**Crystals that contain tellurium: calculated bulk modulus, shear modulus and density**

The table lists the bulk modulus, shear modulus and density of 11 crystals that contain tellurium, as calculated with rVV10 in the unnamed plane-wave code.

```json
[
  {"crystal": "PbSb2Te2S2", "structure": "R-3m", "bulk modulus (GPa)": 39, "shear modulus (GPa)": 21.9, "density (g/cm³)": 6.1},
  {"crystal": "Mo3Te5Se", "structure": "R3", "bulk modulus (GPa)": 40, "shear modulus (GPa)": 21.8, "density (g/cm³)": 7.1},
  {"crystal": "W4Te3S5", "structure": "Cm", "bulk modulus (GPa)": 49, "shear modulus (GPa)": 31.9, "density (g/cm³)": 8.2},
  {"crystal": "NbFeTe2Se2", "structure": "P-6m2", "bulk modulus (GPa)": 39, "shear modulus (GPa)": 12.6, "density (g/cm³)": 6.5},
  {"crystal": "PtWTe4", "structure": "P2/m", "bulk modulus (GPa)": 45, "shear modulus (GPa)": 21.8, "density (g/cm³)": 8.9},
  {"crystal": "PTeI", "structure": "P3m1", "bulk modulus (GPa)": 30, "shear modulus (GPa)": 17.4, "density (g/cm³)": 5.2},
  {"crystal": "ReWTeS3", "structure": "P2_1/m", "bulk modulus (GPa)": 47, "shear modulus (GPa)": 26.8, "density (g/cm³)": 8.0},
  {"crystal": "W2Te3Se", "structure": "P-3m1", "bulk modulus (GPa)": 43, "shear modulus (GPa)": 29.9, "density (g/cm³)": 9.1},
  {"crystal": "ReTeSe", "structure": "P-3m1", "bulk modulus (GPa)": 39, "shear modulus (GPa)": 11.7, "density (g/cm³)": 9.0},
  {"crystal": "SbAsTe3", "structure": "C2/m", "bulk modulus (GPa)": 36, "shear modulus (GPa)": 20.7, "density (g/cm³)": 6.0},
  {"crystal": "P2Te3", "structure": "C2/m", "bulk modulus (GPa)": 39, "shear modulus (GPa)": 23.8, "density (g/cm³)": 5.4}
]
```

The density ranges from 5.2 g/cm³ for PTeI to 9.1 g/cm³ for W2Te3Se. As a general tendency, the bulk modulus is higher where the density is higher. An exception is found in W2Te3Se and W4Te3S5: although the density of W2Te3Se is higher (9.1 g/cm³ against 8.2 g/cm³), its bulk modulus is lower than that of W4Te3S5 (43 GPa against 49 GPa). Similarly, ReTeSe and ReWTeS3 do not conform. The density of ReTeSe, 9.0 g/cm³, is higher than the 8.0 g/cm³ of ReWTeS3. Even so, the bulk modulus of ReTeSe (39 GPa) is lower than that of ReWTeS3 (47 GPa). Among the crystals listed, 4 contain tungsten. Their mean density is 8.6 g/cm³, compared with 6.5 g/cm³ for the rest.